Calculated values of density and mean nearest-neighbour distance across crystals of space group P4mm

Using MACE-MPA-0 as implemented in MACE 0.3.16, we computed the density and mean nearest-neighbour distance of 12 crystals of space group P4mm. The table below summarizes these values. The mean atomic mass listed here is fixed by the formula and is therefore not an outcome of the calculations.

| crystal | mean atomic mass (u) | density (g/cm³) | mean nearest-neighbour distance (Å) |
|---|---|---|---|
| SrZrO3 | 45.37 | 5.054 | 2.1898 |
| YSc2InN4 | 43.71 | 5.662 | 2.2489 |
| BaNbNO2 | 55.25 | 6.160 | 2.1459 |
| LaYCu2Sb4 | 105.24 | 7.230 | 2.9232 |
| HfSnO3 | 69.04 | 7.815 | 2.1269 |
| CoRuSiGe | 65.18 | 8.219 | 2.3996 |
| Co3Ni4Cu3 | 60.22 | 8.866 | 2.4847 |
| Al3NiRhIr | 72.46 | 9.203 | 2.5556 |
| WMoSi2Ge2 | 80.20 | 9.220 | 2.6181 |
| TaWSi2Ge2 | 94.37 | 10.552 | 2.6633 |
| Al3Ni2Au3 | 98.66 | 10.906 | 2.5878 |
| FeCo2Ni2Pt3 | 109.54 | 13.949 | 2.5867 |

- The largest mean nearest-neighbour distance in the table belongs to LaYCu2Sb4 (2.9232 Å), and the smallest belongs to HfSnO3 (2.1269 Å).
- In general, the mean atomic mass is higher where the mean nearest-neighbour distance is larger, although the trend is not strict.
- Compare YSc2InN4 with HfSnO3. The mean nearest-neighbour distance is larger for YSc2InN4 (2.2489 Å against 2.1269 Å), but the mean atomic mass of YSc2InN4 is lower (43.71 u against 69.04 u).
- The same kind of exception also appears for TaWSi2Ge2 and FeCo2Ni2Pt3, where the larger mean nearest-neighbour distance belongs to TaWSi2Ge2 (2.6633 Å against 2.5867 Å) and yet the mean atomic mass of TaWSi2Ge2 is lower, at 94.37 u compared with 109.54 u for FeCo2Ni2Pt3.